Here are 9 crystals that contain phosphorus. Their density and mean nearest-neighbour distance were calculated with PET-OMat-S in UPET 0.3.1. The mean atomic mass is not a computed result, it follows from the formula.

| crystal | structure | mean atomic mass (u) | density (g/cm³) | mean nearest-neighbour distance (Å) |
|---|---|---|---|---|
| Li4GaAu2P | R3m | 65 | 7.35 | 2.612 |
| FeNiP | P-62m | 49 | 7.31 | 2.235 |
| LaFePO | P4/nmm | 60 | 6.17 | 2.280 |
| GaIn2SbAsP | Pc | 88 | 5.07 | 2.574 |
| Ga2In2As3P | Fmm2 | 78 | 5.02 | 2.499 |
| Li2Fe2SbP | P4mm | 46 | 4.98 | 2.431 |
| Cu3PS4 | P-43m | 44 | 4.15 | 2.184 |
| Al5SbAs3P | Imm2 | 51 | 3.52 | 2.486 |
| SnPS3 | P2_1/c | 49 | 3.37 | 2.188 |

The largest mean nearest-neighbour distance belongs to Li4GaAu2P (2.612 Å) and the smallest to Cu3PS4 (2.184 Å). A larger mean nearest-neighbour distance usually goes with a higher mean atomic mass. An exception: Li2Fe2SbP has a larger mean nearest-neighbour distance than FeNiP (2.431 Å, 2.235 Å), and still its mean atomic mass is lower (46 u, 49 u). The mean nearest-neighbour distance of Ga2In2As3P and Al5SbAs3P is nearly the same, 2.499 Å vs 2.486 Å, while the mean atomic mass is 78 u vs 51 u.